The lattice parameter a and density of crystals with the antifluorite structure

For 6 crystals with the antifluorite structure, we calculated the lattice parameter a and density with PBEsol+D3(BJ)+ATM in GPAW, and the results are listed in the table. One column is not a result of the calculations at all: the mean atomic mass is given by the formula.

| crystal | mean atomic mass (u) | a (Å) | density (g/cm³) |
|---|---|---|---|
| In2Au | 142.2 | 6.4544 | 10.54 |
| Al2Pt | 83.0 | 5.8572 | 8.23 |
| Al2Cu | 39.2 | 5.6822 | 4.25 |
| Li2Se | 31.0 | 5.8498 | 3.08 |
| Na2S | 26.0 | 6.4034 | 1.97 |
| Li2S | 15.3 | 5.5641 | 1.77 |

Sorted by density, the crystals already stand in order of mean atomic mass as well, with no exceptions. If we sort the table by density, In2Au comes out on top with 10.54 g/cm³ and Li2S at the bottom with 1.77 g/cm³.